**Crystals of two elements and their calculated elastic constant C33, electronic permittivity and static permittivity**

The table below lists the elastic constant C33, electronic permittivity and static permittivity of 14 crystals of two elements. All values were calculated with PBEsol in VASP.

```
crystal          C33 (GPa)  electronic relative permittivity  static relative permittivity
KO (P6_3/mmc)         31.6                              2.67                          9.34
SiO2 (P4_2/mnm)      716.2                              3.47                         10.60
BaO (P4_2/mnm)        86.1                              3.61                          8.96
SrC2 (I4/mmm)        193.9                              3.72                          9.76
LaCl3 (P6_3/m)        73.8                              3.92                          9.15
MgSe (wurtzite)       68.3                              4.73                          7.27
ZrO2 (P4_2/mnm)      459.4                              5.15                         35.52
TeO3 (R-3c)          259.4                              5.30                         14.23
ZrO2 (P4_2/nmc)      311.6                              5.59                         49.98
SrS2 (I4/mcm)         94.4                              5.78                         10.12
BeSe (wurtzite)      180.3                              6.12                          7.66
SiC (P6_3mc)         545.7                              7.21                         10.60
TiO2 (rutile)        497.2                              7.96                        443.52
AgH (wurtzite)       132.3                             10.77                         12.37
```

The highest elastic constant C33 in this set belongs to SiO2 (716.2 GPa) and the lowest to KO (31.6 GPa). As a rule, where the static permittivity is higher, the elastic constant C33 is higher too. ZrO2 (P4_2/nmc) and SiO2 go against this tendency: ZrO2 (P4_2/nmc) has the higher static permittivity (49.98 against 10.60), yet its elastic constant C33 is lower, 311.6 GPa against 716.2 GPa. Another case of this kind involves KO and BeSe. Although KO has the higher static permittivity of the two, 9.34 compared with 7.66, its elastic constant C33 of 31.6 GPa is lower than the value of 180.3 GPa found for BeSe.